**The formation energy, density and mean nearest-neighbour distance of crystals that contain niobium**

For 9 crystals that contain niobium, the formation energy, density and mean nearest-neighbour distance were calculated with PBEsol using VASP 6.6.1, and the results are given in the following table.

<table>
<tr><th>crystal</th><th>structure</th><th>formation energy (eV/atom)</th><th>density (g/cm³)</th><th>mean nearest-neighbour distance (Å)</th></tr>
<tr><td>Ti2NbVO8</td><td>Immm</td><td>−2.8736</td><td>4.813</td><td>1.958</td></tr>
<tr><td>TaNbAs4</td><td>P2/m</td><td>−0.5556</td><td>8.965</td><td>2.595</td></tr>
<tr><td>NbAl6Mo</td><td>Cmmm</td><td>−0.3456</td><td>4.778</td><td>2.683</td></tr>
<tr><td>HfTi2NbO8</td><td>C2/m</td><td>−3.1290</td><td>6.114</td><td>1.990</td></tr>
<tr><td>TaNbSe5</td><td>Cm</td><td>−0.3688</td><td>5.613</td><td>2.405</td></tr>
<tr><td>TaNbV2O10</td><td>P1</td><td>−2.5653</td><td>4.924</td><td>1.779</td></tr>
<tr><td>Ta6NbC7</td><td>R-3m</td><td>−0.6677</td><td>13.649</td><td>2.219</td></tr>
<tr><td>Ta3NbAl8</td><td>P3m1</td><td>−0.2128</td><td>7.623</td><td>2.647</td></tr>
<tr><td>Nb2O5</td><td>Cmcm</td><td>−2.7142</td><td>4.521</td><td>1.872</td></tr>
</table>

No crystal in the table exceeded NbAl6Mo in mean nearest-neighbour distance (2.683 Å), and none fell below TaNbV2O10 (1.779 Å). A larger mean nearest-neighbour distance was usually found in the crystals whose formation energy was higher. One exception was TaNbV2O10, whose formation energy of −2.5653 eV/atom was higher than the −3.1290 eV/atom of HfTi2NbO8, while its mean nearest-neighbour distance, 1.779 Å, was smaller than that of HfTi2NbO8, 1.990 Å.

Whether every one of these crystals could be synthesised was not addressed by the calculations. Some were known only as hypothetical structures.